### Band gap and effective hole mass of crystals of three elements

Below are band gap and effective hole mass of 18 crystals of three elements. They come from r2SCAN calculations run in VASP. Before these calculations, the structures had been relaxed with LDA. The mean atomic mass column is derived from the formula alone.

```
crystal   structure  band gap (eV)  mean atomic mass (u)  hole mass (mₑ)
Li2SO        P6_3mc            0.3                 15.48             1.1
In4As3P          Pc            0.5                 89.38             0.1
Mg3ZnSe4     P4/mmm            0.8                 56.77             0.5
Sc2SeO2       I-4m2            1.2                 40.18             1.3
WSb2O6         Aea2            1.3                 58.15             1.9
GaIn2P3          Cm            1.3                 65.38             0.2
GaIn2P3          Cc            1.6                 65.38             0.2
GeSeS            P1            1.8                 61.22             0.5
ZrGeO4         Pmmn            1.9                 37.98             1.4
ScNbO4        P-4m2            2.3                 33.64             1.2
GaInO3     P6_3/mmc            2.4                 46.51             1.6
LuTaO4        I-4m2            3.2                 69.99             2.9
AlInO3          R3c            3.3                 37.96             2.9
Ge2N2O       Cmc2_1            3.4                 37.85             1.5
ScGaO3     P6_3/mmc            3.7                 32.54             1.1
Al3InO6          R3            4.6                 29.18             2.0
MgGeO3          R-3            5.0                 28.99             2.0
AlPO4        C222_1            6.4                 20.33             2.3
```

As a tendency, a larger effective hole mass goes with a larger band gap. One exception involves WSb2O6 and ScGaO3. Of the two, WSb2O6 has the larger effective hole mass, 1.9 mₑ to 1.1 mₑ. Its band gap, at 1.3 eV, is smaller than the 3.7 eV of ScGaO3.

Li2SO and GaIn2P3 (Cm) form one more exception. Li2SO has the larger effective hole mass of the two, 1.1 mₑ against 0.2 mₑ. Its band gap is smaller all the same, 0.3 eV against 1.3 eV. Averaged over the 13 crystals that contain oxygen, the effective hole mass is 1.8 mₑ. The remaining crystals give 0.3 mₑ.